This table contains ionisation energy, band gap, electron affinity and surface energy of 13 films that contain phosphorus. The values come from PBEsol calculations run in Quantum ESPRESSO.

```
crystal            crystal structure    film  ionisation energy (eV)  band gap (eV)  electron affinity (eV)  surface energy (J/m²)
Al5As4P(100)                     I-4   4.5 Å                    5.61          0.719                    4.89                   1.00
In5Sb3P2(100)                   Imm2   4.4 Å                    5.01          1.332                    3.68                   0.41
Ga3AsP2(010)                      Cm   5.8 Å                    5.29          0.298                    5.00                   0.83
Ga2PN(11-20)                     R3m   3.5 Å                    5.74          2.388                    3.36                   0.48
Al3In2AsP4(11-20)                R3m   6.0 Å                    5.50          0.539                    4.96                   0.84
GaIn4As2P3(11-20)                R3m   6.2 Å                    5.14          0.464                    4.67                   0.64
Al4SbAs2P(11-20)                 R3m   4.1 Å                    5.59          1.797                    3.80                   0.61
GaBP2(11-20)                     R3m   7.1 Å                    5.40          0.740                    4.66                   0.77
Al2GaP2N(11-20)                 P3m1   5.5 Å                    5.38          0.627                    4.75                   0.82
GaIn3P4(010)                      Cm   8.1 Å                    5.41          1.602                    3.81                   0.61
GaIn2P3(100)                   I-4m2   8.1 Å                    5.19          1.116                    4.08                   0.72
InP(110)                 zinc blende  16.6 Å                    5.17          0.950                    4.22                   0.69
Ga3In2As4P(11-20)                R3m   8.2 Å                    5.04          1.044                    3.99                   0.61
```

The surface energy ranges from 0.41 J/m² for In5Sb3P2(100) to 1.00 J/m² for Al5As4P(100). Crystals with a higher surface energy tend to have a larger electron affinity as well. Al5As4P(100) and Ga3AsP2(010) do not follow this tendency. Al5As4P(100) has the higher surface energy (1.00 J/m² against 0.83 J/m²), but its electron affinity is smaller (4.89 eV against 5.00 eV).